This brief covers 6 crystals of space group I-4. The lattice parameter c and density in the table come from my r2SCAN0 calculations in the unnamed plane-wave code.

\begin{tabular}{lrr}
\hline
crystal & c (Å) & density (g/cm³) \\
\hline
SrCaTiPtO6 & 7.82 & 6.736 \\
TiZnCuAgS4 & 10.97 & 4.213 \\
ZnCuAgSiS4 & 11.14 & 4.212 \\
ZnCuAgGeS4 & 11.22 & 4.548 \\
ZnCuAgSnS4 & 11.36 & 4.710 \\
LaYV2O8 & 11.53 & 5.094 \\
\hline
\end{tabular}

Across this table, knowing the lattice parameter c says little about the density. I find the largest lattice parameter c for LaYV2O8 (11.53 Å) and the smallest for SrCaTiPtO6 (7.82 Å).